### Results for crystals that contain nickel: mean nearest-neighbour distance, Young's modulus and elastic constant C44

Calculated with PET-OMAD-S in UPET 0.3.1, the mean nearest-neighbour distance, Young's modulus and elastic constant C44 of 12 crystals that contain nickel are collected in the table below.

| crystal | mean nearest-neighbour distance (Å) | Young's modulus (GPa) | C44 (GPa) |
|---|---|---|---|
| NiRu3 (P-6m2) | 2.569 | 368.18 | 117 |
| NiAsS (P2_13) | 2.310 | 164.60 | 57 |
| NiS (R3m) | 2.213 | 164.01 | 59 |
| LaNi2Si2 (I4/mmm) | 2.474 | 149.60 | 82 |
| HfNi2Sn (Heusler) | 2.685 | 139.41 | 75 |
| Ni3Pb2O2 (R-3m) | 2.103 | 90.53 | 41 |
| TiNi (CsCl type) | 2.572 | 85.20 | 53 |
| InNiBi (half-Heusler) | 2.746 | 81.50 | 22 |
| LaNi2 (cubic Laves) | 2.705 | 77.62 | 35 |
| Ni3O4 (Fd-3m) | 1.888 | 71.48 | 37 |
| Ni3Pb2S2 (R-3m) | 2.336 | 64.98 | 34 |
| La2ZnNiS6 (R-3) | 2.413 | 57.93 | 16 |

The table shows a tendency for a higher Young's modulus to go along with a higher elastic constant C44. One exception is NiAsS: its Young's modulus is higher than that of LaNi2Si2 (164.60 GPa against 149.60 GPa), yet its elastic constant C44 is lower (57 GPa against 82 GPa). Young's modulus ranges from 57.93 GPa for La2ZnNiS6 to 368.18 GPa for NiRu3.